This record gives calculated minimum direct gaps for 6 crystals that contain chlorine. The calculations were run in VASP with DD-r2SCANH. The geometries used were taken from prior relaxations with PBEsol. Unlike the other columns, the mean atomic mass came directly from the composition.

```
crystal	structure	minimum direct gap (eV)	mean atomic mass (u)
Na2BH4ClO4	P4/nmm	9.334	13.36
Na2AlH4ClO4	P4/nmm	9.076	14.70
Na2ScH4ClO4	P4/nmm	8.595	16.20
Na2GaH4ClO4	P4/nmm	8.530	18.27
Na2InH4ClO4	P4/nmm	7.374	22.02
TlCl	rock salt	3.634	119.91
```

Sorted by mean atomic mass, the crystals fell in exactly the reverse order of that by minimum direct gap, without exception. The largest minimum direct gap in the table belonged to Na2BH4ClO4, at 9.334 eV, and the smallest to TlCl, at 3.634 eV.